Table of mean nearest-neighbour distance, formation energy and density across crystals that contain zinc

The following table gives calculated mean nearest-neighbour distance, formation energy and density for 11 crystals that contain zinc. The calculations used PBEsol and were carried out in VASP. These results do not establish that each crystal can be made. Some of them exist only as calculated structures.

| crystal | structure | mean nearest-neighbour distance (Å) | formation energy (eV/atom) | density (g/cm³) |
|---|---|---|---|---|
| MgZn7O8 | Cm | 1.97 | -1.644 | 5.3 |
| Mg3ZnBe2Cd2S8 | P2 | 2.29 | -1.019 | 3.3 |
| Zn2SeS | I-42d | 2.35 | -0.735 | 4.8 |
| Zn3CuS4 | P-43m | 2.28 | -0.618 | 4.3 |
| ZnSn2Pb3S6 | P4mm | 2.64 | -0.468 | 6.5 |
| ZrZnNi4 | F-43m | 2.49 | -0.439 | 8.7 |
| Zn3Hg3TeSe2S3 | P31m | 2.42 | -0.396 | 6.6 |
| ZnAu2GeS4 | I-42m | 2.33 | -0.226 | 6.6 |
| LiZn | CsCl type | 2.63 | -0.125 | 4.3 |
| Zn3Al | P6_3/mmc | 2.70 | 0.053 | 6.3 |
| ZnPbSbAs | I2_12_12_1 | 2.57 | 0.070 | 6.7 |

The table shows a positive tendency between formation energy and mean nearest-neighbour distance. A higher formation energy mostly comes with a larger mean nearest-neighbour distance. When ZnAu2GeS4 and ZnSn2Pb3S6 are compared, the tendency is reversed: ZnAu2GeS4 has the higher formation energy, -0.226 eV/atom against -0.468 eV/atom, yet its mean nearest-neighbour distance is smaller, 2.33 Å against 2.64 Å. The formation energy spans a range from -1.644 eV/atom for MgZn7O8 up to 0.070 eV/atom for ZnPbSbAs.